# On the formation energy, band gap and mean nearest-neighbour distance of crystals of space group P3

For 15 crystals of space group P3, the formation energy, band gap and mean nearest-neighbour distance were calculated with LDA using VASP, and the results are given in the following table. The mean atomic mass given in the table was not a result of the calculations but followed from the chemical formula.

```
crystal           formation energy (eV/atom)  band gap (eV)  mean atomic mass (u)  mean nearest-neighbour distance (Å)
TiSi3O8                              -3.1446          4.319                  21.7                                 1.63
Si3SnO8                              -2.7230          3.413                  27.6                                 1.63
Sc3Al3Ga2In3BN12                     -1.0796          1.333                  36.6                                 1.89
K2SnBiAsS6                           -0.7183          1.294                  61.2                                 2.57
CsRb3WSeO6                           -1.8504          2.340                  62.3                                 2.11
Ta3VCr2C6                             0.0666          0.000                  64.2                                 1.99
Ta2Nb3VN6                            -1.5140          0.000                  64.6                                 2.05
Cs2Rb2WSeO6                          -1.8610          2.113                  66.3                                 2.13
Cs3RbWSeO6                           -1.8679          2.163                  70.3                                 2.15
Cs4WSO6                              -2.0110          2.223                  70.3                                 2.11
Cs4WSeO6                             -1.8696          2.226                  74.2                                 2.16
Cs4WTeO6                             -1.8808          2.133                  78.3                                 2.21
Zn6Te4SeS                            -0.4851          0.741                  84.5                                 2.44
Tl2SnBiAsS6                          -0.3835          0.656                  91.2                                 2.56
Hf3Ru3BiAs2                          -0.5600          0.000                 133.1                                 2.59
```

Crystals with a larger mean nearest-neighbour distance tended to have a higher mean atomic mass as well. One exception was K2SnBiAsS6, whose mean nearest-neighbour distance of 2.57 Å was larger than the 2.11 Å of Cs4WSO6, while its mean atomic mass, 61.2 u, was lower than that of Cs4WSO6, 70.3 u. Along the series Cs4WSO6 2.11 Å, Cs4WSeO6 2.16 Å, Cs4WTeO6 2.21 Å, where one element was exchanged for its heavier neighbour in the group, the mean nearest-neighbour distance rose throughout.